### Crystals of space group R-3m: calculated elastic constant C11, maximum zone-centre phonon frequency without LO shift and minimum optical phonon frequency

Here you find 14 crystals of space group R-3m with their elastic constant C11, maximum zone-centre phonon frequency without LO shift and minimum optical phonon frequency, each calculated with PET-OMAD-S in UPET.

| crystal | C11 (GPa) | max. phonon at Γ, no LO shift (cm⁻¹) | min. optical phonon at Γ (cm⁻¹) |
|---|---|---|---|
| TiSnN2 | 316.1 | 504.2 | -138 |
| TiMo3 | 309.1 | 280.2 | 185 |
| ZnPbSe2 | 80.7 | 160.1 | 38 |
| LiBiTe2 | 59.9 | 212.0 | 60 |
| Al2PN | 206.4 | 493.6 | 230 |
| Co2PF | 257.9 | 497.0 | -59 |
| HgPbTe2 | 60.9 | 120.3 | 48 |
| ZrTaGe2 | 212.2 | 252.3 | 120 |
| Zr2AlRh4Pb | 248.4 | 329.8 | 66 |
| MgZn4GaOs2 | 232.4 | 303.2 | 46 |
| Zr2Nb3N5 | 420.1 | 554.0 | 104 |
| LiMoS2 | 144.2 | 355.3 | 215 |
| Y6ScGaN8 | 304.4 | 588.2 | 50 |
| B6Sb | 358.8 | 962.6 | 160 |

- The elastic constant C11 ranges from 59.9 GPa for LiBiTe2 up to 420.1 GPa for Zr2Nb3N5.
- Sort the table by maximum zone-centre phonon frequency without LO shift, and the elastic constant C11 mostly increases along with it.
- Al2PN and TiMo3 go against the tendency. The maximum zone-centre phonon frequency without LO shift of Al2PN is higher (493.6 cm⁻¹, compared with 280.2 cm⁻¹), and still its elastic constant C11 is lower: 206.4 GPa compared with 309.1 GPa.
- If you average the elastic constant C11 over the 3 crystals that contain lead, you get 130.0 GPa. For the remaining crystals you get 256.5 GPa.

Look for negative values in the frequency column. The table lists imaginary frequencies as negative numbers, and any such entry means that the structure is unstable in this form.